# Mean nearest-neighbour distance, formation energy and density of states near the Fermi level of crystals that contain vanadium

Below are 11 crystals that contain vanadium with their mean nearest-neighbour distance, formation energy and density of states near the Fermi level. All values were calculated with PBEsol using VASP.

```
crystal,structure,mean nearest-neighbour distance (Å),formation energy (eV/atom),DOS within 0.2 eV of the Fermi level (states/eV per atom)
Sr2VCoO6,P4/mmm,2.0260,-2.4193,0.41
VPbO3,cubic perovskite,2.0836,-1.9906,0.35
Zr3VC2N2,R3m,2.2192,-1.2555,0.34
ZrVMoN3,I4mm,2.0593,-1.0900,0.43
Nb2VCN2,P-6m2,2.1505,-0.9481,0.42
V2Ru3MoSi3,Amm2,2.4318,-0.4570,0.99
VCoNiSi6,I4mm,2.3206,-0.4154,0.30
VZn2Ge,P4/mmm,2.6318,-0.0302,0.84
VMn4Cr2W,R-3m,2.4084,-0.0148,1.31
Nb7V,P2/m,2.7448,0.0251,1.49
NbV,P2_1/m,2.6088,0.0676,1.56
```

On the whole, sorting by formation energy also sorts by mean nearest-neighbour distance, with some departures. ZrVMoN3 goes against this: its formation energy is higher than that of VPbO3 (-1.0900 eV/atom against -1.9906 eV/atom), yet its mean nearest-neighbour distance is smaller (2.0593 Å against 2.0836 Å). Formation energy ranges from -2.4193 eV/atom for Sr2VCoO6 to 0.0676 eV/atom for NbV.